# Point defects in crystals that contain oxygen: calculated outward shift of the neighbours and maximum shift of a host atom

This table collects calculated outward shift of the neighbours and maximum shift of a host atom for 9 point defects in crystals that contain oxygen, obtained with SevenNet-0+D3(BJ) in SevenNet.

```
crystal     crystal structure                                               defect  mean outward shift of neighbours (Å)  max. shift of a host atom (Å)
CdMoSnO6                 P312                          O vacancy, cell of 26 atoms                                 0.224                           0.27
Ca2VO3                   C2/m                         Ca vacancy, cell of 47 atoms                                 0.165                           0.20
ScTaO4                   C2/c                         Sc vacancy, cell of 23 atoms                                 0.141                           0.27
Mg7ZnO8                  Cmmm           Mg vacancy (site 3 of 4), cell of 63 atoms                                 0.132                           0.14
Mg4ZnO5                  R-3m           Mg vacancy (site 1 of 2), cell of 39 atoms                                 0.104                           0.11
Ba2AlSbO6              P4/mmm  O vacancy (next to 1 Al and 1 Sb), cell of 29 atoms                                 0.087                           0.31
La2CrAlO6                 R-3                         Cr vacancy, cell of 39 atoms                                 0.080                           0.25
TiGeO4                 I4_1/a                          O vacancy, cell of 23 atoms                                -0.081                           0.45
Ba2ZnGe2O7            P-42_1m           O vacancy (next to 1 Ge), cell of 23 atoms                                -0.116                           0.18
```

The table shows no clear relation between the maximum shift of a host atom and the outward shift of the neighbours. The values of outward shift of the neighbours span from 0.224 Å for the O vacancy in CdMoSnO6 down to -0.116 Å for the O vacancy in Ba2ZnGe2O7.